# Crystals of two elements: band gaps

We calculated band gaps for 8 crystals of two elements. The method was rev-vdW-DF2. The program was VASP. The results are listed below. Before these calculations, all structures had been relaxed with r2SCAN+D3(BJ). Mean atomic masses were not calculated by the method. They are taken from the formula.

| crystal | structure | band gap (eV) | mean atomic mass (u) |
|---|---|---|---|
| CS2 | rutile | 2.842 | 25 |
| HC2 | P2_1/c | 2.351 | 8 |
| InTe | R3m | 0.214 | 121 |
| InSe | R3m | 0.272 | 97 |
| GeSe2 | C2/c | 0.972 | 77 |
| Se2C | rutile | 2.167 | 57 |
| Te2C | Pbcn | 0.825 | 89 |
| BiBr | C2/m | 0.520 | 144 |

- The band gap ranges from 0.214 eV for InTe to 2.842 eV for CS2.
- Where the mean atomic mass is higher, the band gap is usually smaller.
- CS2 and HC2 run against this tendency. The mean atomic mass of CS2 is higher, at 25 u against 8 u. Yet its band gap is larger, at 2.842 eV against 2.351 eV.
- The mean band gap is 2.046 eV for the 4 crystals that contain carbon. For the remaining crystals it is 0.494 eV.